We look at the density of states near the Fermi level and distance to the site's neighbours of 7 point defects in crystals that contain aluminium. The numbers are calculated, not measured. The method is PBEsol, and the program is VASP.

```
crystal	crystal structure	defect	DOS within 0.4 eV of the Fermi level (states/eV per atom)	mean distance to neighbours (Å)
AlNi	CsCl type	25% Zn	0.49	2.476
Al2CuRu	Cmme	Pd-doped, cell of 32 atoms	0.48	2.694
ZrAl3	Cu3Au type	Hf-doped, cell of 32 atoms	0.43	2.871
LiAl	R-3m	25% Mg, +2% biaxial strain in the (111) plane	0.32	2.829
Al3Cu	P-3m1	Ge-doped, cell of 36 atoms	0.32	2.781
CaAl2Si2	P-3m1	In-doped, cell of 30 atoms	0.21	2.693
AlGa2AsN2	P3m1	Sn-doped, cell of 24 atoms	0.18	2.241
```

In this table, knowing the density of states near the Fermi level of a crystal tells us little about its distance to the site's neighbours. Of all crystals in the table, AlNi with 25% Zn has the highest density of states near the Fermi level, at 0.49 states/eV per atom. The lowest density of states near the Fermi level belongs to Sn-doped AlGa2AsN2, at 0.18 states/eV per atom.